The minimum direct gaps of 12 crystals that contain oxygen are shown below. They were computed with VASP at the HSE12s level. The crystal structures had been relaxed with HSE06 before these calculations. Unlike the other values, the mean atomic mass follows directly from the formula.

| crystal | minimum direct gap (eV) | mean atomic mass (u) |
|---|---|---|
| MgScNO (P4/mmm) | 2.23 | 24.82 |
| Li2O (Pnma) | 7.87 | 9.96 |
| SrGeTeO6 (P312) | 5.78 | 42.65 |
| Sr3SiO (Pnma) | 0.69 | 61.39 |
| YMgNO (P4/mmm) | 2.34 | 35.80 |
| LaMgNO (P4/mmm) | 1.74 | 48.31 |
| SnO2 (Pa-3) | 3.17 | 50.24 |
| SnO2 (rutile) | 3.35 | 50.24 |
| SnO2 (Fd-3m) | 4.06 | 50.24 |
| SnO2 (fluorite) | 3.67 | 50.24 |
| KTlO (C2/m) | 2.58 | 86.49 |
| LuMgNO (P4/mmm) | 2.35 | 57.32 |

In this table, the mean atomic mass and the minimum direct gap show no clear relation. The 4 crystals that contain magnesium have a mean minimum direct gap of 2.17 eV. The others have a mean of 3.90 eV.